The band gaps shown for these 15 crystals that contain indium come from WC calculations run in SIESTA 5.4.2. Relaxation of the crystal structures was done first, with PBEsol. Unlike the other columns, the mean atomic mass follows directly from the formula.

```
crystal	mean atomic mass (u)	band gap (eV)
MgNb6In (P-4m2)	87.07	0.000
GaIn4Sb5 (R3m)	113.78	0.000
GaInN2 (P3m1)	53.14	0.372
GaInP2 (P-4m2)	61.62	1.045
AlGa2InP2N2 (Pm)	46.40	0.195
GaInSbAs (Pmm2)	95.31	0.000
GaInSb2 (R3m)	107.02	0.000
In2O3 (Ia-3)	55.53	1.024
LaIn6 (P4/nbm)	118.26	0.000
AlInO3 (R3c)	37.96	2.398
YSc2InO6 (R32)	38.96	2.191
Nb3In (Pm-3n)	98.38	0.000
GaIn3P4 (P-43m)	67.26	0.919
Sc2GaInN4 (P2/m)	41.31	1.541
Ca2In (Pnma)	64.99	0.000
```

For the 3 crystals that contain oxygen, the mean band gap comes to 1.871 eV. For the others it comes to 0.339 eV. The mean atomic mass mostly falls as the band gap rises across the table. GaInP2 has a larger band gap than AlGa2InP2N2 (1.045 eV against 0.195 eV). Its mean atomic mass, at 61.62 u, is nevertheless higher than the 46.40 u of AlGa2InP2N2.